## Maximum zone-centre phonon frequency without LO shift, lattice parameter a and minimum optical phonon frequency of crystals of space group I4/mcm that contain sulfur: calculated values

For 6 crystals of space group I4/mcm that contain sulfur, the maximum zone-centre phonon frequency without LO shift, lattice parameter a and minimum optical phonon frequency were calculated with MACE-MPA-0 using MACE, and the values are given below.

| crystal | max. phonon at Γ, no LO shift (cm⁻¹) | a (Å) | min. optical phonon at Γ (cm⁻¹) |
|---|---|---|---|
| CaOsS3 | 439.1 | 5.99 | -120.7 |
| GaInS3 | 367.0 | 6.64 | -195.6 |
| AlGaS2 | 461.2 | 7.50 | -94.2 |
| KInS2 | 322.5 | 7.94 | 64.4 |
| RbInS2 | 315.0 | 8.18 | 42.5 |
| CsInS2 | 307.9 | 8.52 | 28.0 |

The largest lattice parameter a in the table is found for CsInS2 (8.52 Å), the smallest for CaOsS3 (5.99 Å). A tendency is seen for the maximum zone-centre phonon frequency without LO shift to fall as the lattice parameter a rises: a larger lattice parameter a mostly goes with a lower maximum zone-centre phonon frequency without LO shift. One exception is given by AlGaS2, whose lattice parameter a (7.50 Å) is larger than that of CaOsS3 (5.99 Å) while its maximum zone-centre phonon frequency without LO shift (461.2 cm⁻¹) is higher than that of CaOsS3 (439.1 cm⁻¹). The lattice parameter a is seen to rise at every step of the series KInS2 7.94 Å, RbInS2 8.18 Å, CsInS2 8.52 Å, in which a single element is replaced by the next one down its group.

Imaginary phonon frequencies are reported as negative values in the table below. Any structure for which such a value is found is not stable in the given form.